**Table: band gap and mean nearest-neighbour distance of crystals of space group P6_3/mmc that contain sulfur**

We look at 10 crystals of space group P6_3/mmc that contain sulfur. Their band gap and mean nearest-neighbour distance were calculated with r2SCAN+rVV10. The code was VASP 6.6.1. The mean atomic mass does not depend on the method. It follows from the formula.

```
crystal	band gap (eV)	mean nearest-neighbour distance (Å)	mean atomic mass (u)
GaS	1.86	2.3294	50.9
PbS	1.66	2.8709	119.6
LiS	1.37	2.3582	19.5
WS2	1.14	2.4049	82.7
MoS2	1.01	2.4034	53.4
SnS2	0.42	2.6099	60.9
HfS2	0.41	2.5568	80.9
TaS2	0.00	2.4705	81.7
VS2	0.00	2.3561	38.4
NbS2	0.00	2.4744	52.3
```

- Compare mean atomic mass and mean nearest-neighbour distance. In most cases, the crystal with the higher mean atomic mass also has the larger mean nearest-neighbour distance.
- Compare WS2 with SnS2. WS2 has the higher mean atomic mass: 82.7 u against 60.9 u. Its mean nearest-neighbour distance is smaller, though: 2.4049 Å against 2.6099 Å.
- A further exception is GaS compared with LiS. GaS has a higher mean atomic mass (50.9 u vs. 19.5 u), but its mean nearest-neighbour distance is smaller (2.3294 Å vs. 2.3582 Å).
- The mean nearest-neighbour distance in VS2 2.3561 Å, NbS2 2.4744 Å, TaS2 2.4705 Å has no simple trend down the group.
- The mean nearest-neighbour distance ranges from 2.3294 Å for GaS to 2.8709 Å for PbS.